## Computed band gap, ionisation energy and electron affinity across films that contain selenium

Calculated with LDA in PySCF, the band gap, ionisation energy and electron affinity of 16 films that contain selenium are collected in the table below. Relaxation of the crystal structures had been carried out with PBEsol beforehand.

```
crystal            crystal structure                    film  band gap (eV)  ionisation energy (eV)  electron affinity (eV)
Cd2SeS(11-20)                   P3m1                   4.2 Å          2.270                    6.17                    3.90
CdSe(110)                zinc blende                   8.6 Å          1.305                    5.80                    4.50
ZnSe(10-10)                 wurtzite                  10.3 Å          1.641                    5.70                    4.06
In2SeS(100)                   Pmn2_1                   6.1 Å          0.629                    5.64                    5.01
Hg5Se4S(11-20)                   R3m                   4.3 Å          1.128                    5.57                    4.44
HgSe(11-20)                 wurtzite                   8.7 Å          0.768                    5.52                    4.75
Ge3Se2O4(101)                      –  7 Å, Se at the surface          0.602                    5.39                    4.79
Ge2SeS(010)                       Cm                   7.7 Å          0.795                    5.28                    4.49
SnPbSeS(11-20)                   R3m                   4.2 Å          1.220                    4.95                    3.73
SnPb4Te4Se(11-20)                R3m                   9.1 Å          0.704                    4.91                    4.20
GePbSeS(100)                  Pmn2_1                   6.1 Å          0.428                    4.83                    4.40
Ge2SnTe2Se(010)                   Cm                   6.3 Å          0.309                    4.80                    4.49
SnSe(110)                  rock salt                   8.4 Å          0.616                    4.78                    4.17
Sn3Se2S(10-10)                 P-3m1                  14.4 Å          0.208                    4.73                    4.52
PbSe(001)                  rock salt                  18.3 Å          0.668                    4.72                    4.05
SnPbTeSe(11-20)                  R3m                   6.6 Å          0.325                    4.68                    4.35
```

As a general tendency, a larger band gap goes with a higher ionisation energy in this table. Against the tendency, SnPbSeS(11-20) shows a larger band gap than In2SeS(100) (1.220 eV vs. 0.629 eV), while its ionisation energy is lower (4.95 eV vs. 5.64 eV). Splitting the table, the 6 crystals that contain tin average 4.81 eV in ionisation energy, while the remaining ones average 5.46 eV. The highest ionisation energy in the table belongs to Cd2SeS(11-20) (6.17 eV), the lowest to SnPbTeSe(11-20) (4.68 eV).